Substitution energy and distance to the site's neighbours across point defects in crystals that contain molybdenum

The table below lists the substitution energy and distance to the site's neighbours of 9 point defects in crystals that contain molybdenum, all calculated with PET-OMAD-S in UPET 0.3.1.

```
crystal	crystal structure	defect	substitution energy (eV)	mean distance to neighbours (Å)
WMoN2	P3m1	Ti-doped, cell of 32 atoms	-2.87	2.147
MoN	WC type	V-doped, cell of 36 atoms	-1.92	2.114
Li2HfMoO6	R3	W-doped, cell of 40 atoms	-1.05	1.927
TlMo6Se8	R-3	S-doped, cell of 30 atoms	-0.51	2.371
Ti3Al8Mo	Imm2	Hg-doped, cell of 24 atoms	0.52	2.829
TaAl5CuMo	P4/mmm	Sn-doped, cell of 32 atoms	0.58	2.841
TiAl6Mo	P4/mmm	W-doped, −1.2% biaxial strain in the (001) plane, cell of 32 atoms	1.02	2.763
Mo	bcc	In-doped, cell of 32 atoms	1.04	2.788
AlPtMo6	Pm-3	Ag-doped, cell of 32 atoms	2.30	2.787
```

The substitution energy ranges from -2.87 eV for Ti-doped WMoN2 up to 2.30 eV for Ag-doped AlPtMo6. Broadly, the crystals with a larger distance to the site's neighbours are the ones with a higher substitution energy, though there are exceptions. Sn-doped TaAl5CuMo and Ag-doped AlPtMo6 go against it. The distance to the site's neighbours of Sn-doped TaAl5CuMo is larger than that of Ag-doped AlPtMo6 (2.841 Å and 2.787 Å), but the substitution energy of Sn-doped TaAl5CuMo is lower: 0.58 eV compared with 2.30 eV. The 4 crystals that contain aluminium have a mean substitution energy of 1.10 eV. The rest come to -1.06 eV. The defects are neutral, and their energies refer to atoms exchanged with the pure elements.